Mean nearest-neighbour distance and density of crystals that contain tantalum

With LDA in Quantum ESPRESSO, the mean nearest-neighbour distance and density were calculated for 7 crystals that contain tantalum. The results are listed in the table. The mean atomic mass is fixed by the formula. It is not obtained from the calculations.

| crystal | structure | mean atomic mass (u) | mean nearest-neighbour distance (Å) | density (g/cm³) |
|---|---|---|---|---|
| ScTaO4 | P2/c | 48.3 | 1.942 | 7.1 |
| TaNbMo2O8 | Cmm2 | 49.5 | 1.973 | 7.4 |
| TaBO4 | I4_1/amd | 42.6 | 1.554 | 8.2 |
| TaAg3Sb2O9 | P-3m1 | 59.5 | 2.107 | 8.4 |
| Ta2GeSnC2 | P3m1 | 96.2 | 2.154 | 9.7 |
| HfTaC2 | P-4m2 | 95.9 | 2.081 | 11.1 |
| Zr2HfTaNb4W4 | Pmm2 | 137.4 | 2.803 | 12.7 |

A tendency is seen between mean atomic mass and density. Where the mean atomic mass is higher, the density is mostly higher too. Against this tendency, the density of ScTaO4 (7.1 g/cm³) is lower than that of TaBO4 (8.2 g/cm³), although ScTaO4 has a higher mean atomic mass (48.3 u against 42.6 u). In ScTaO4, the atoms are heavier on average than in TaBO4. They also take up more room, with 11.26 Å³ per atom against 8.65 Å³. Because density is mean atomic mass divided by volume per atom, this larger volume makes ScTaO4 the less dense of the two. Averaged over the 4 crystals that contain oxygen, the density is 7.8 g/cm³. Averaged over the others, it is 11.2 g/cm³.